## Computed mean nearest-neighbour distance and density for crystals that contain nickel

For 12 crystals that contain nickel, the following table gives the mean nearest-neighbour distance and density as calculated with PBEsol in GPAW. The mean atomic mass is not a result of the calculations. It follows directly from the formula.

```
crystal     structure  mean atomic mass (u)  mean nearest-neighbour distance (Å)  density (g/cm³)
Cs4NiPdBi4       C2/m                   153                               3.0068             6.58
TaCoNiIr         Pmmm                   123                               2.6062            15.85
NiW            P4/mmm                   121                               2.6303            15.53
ScNi2Sn       Heusler                    70                               2.6722             7.94
Ni2Cu5           C2/m                    62                               2.4841             9.31
AlCoNiRu        I-4m2                    61                               2.5571             8.51
FeCoNi2         F-43m                    58                               2.4096             8.95
Fe3Co2Ni3       P-4m2                    58                               2.4519             8.89
Hf2TiNiSi8         Pm                    57                               2.4419             6.36
TiAlNi4         F-43m                    52                               2.4589             7.21
Fe3NiN          Pm-3m                    48                               2.0196             7.69
NiCuSi2        Pmn2_1                    45                               2.3119             5.89
```

Of all the crystals in the table, Cs4NiPdBi4 has the largest mean nearest-neighbour distance at 3.0068 Å, while Fe3NiN has the smallest mean nearest-neighbour distance at 2.0196 Å. On the whole, crystals with a larger mean nearest-neighbour distance also have a higher mean atomic mass, though not every pair follows this.

TiAlNi4 goes against this: its mean nearest-neighbour distance is larger than that of FeCoNi2 (2.4589 Å against 2.4096 Å), yet its mean atomic mass is lower (52 u against 58 u). Comparing ScNi2Sn with TaCoNiIr gives a further exception. Although ScNi2Sn has the larger mean nearest-neighbour distance of the two (2.6722 Å versus 2.6062 Å), its mean atomic mass is lower: 70 u for ScNi2Sn and 123 u for TaCoNiIr.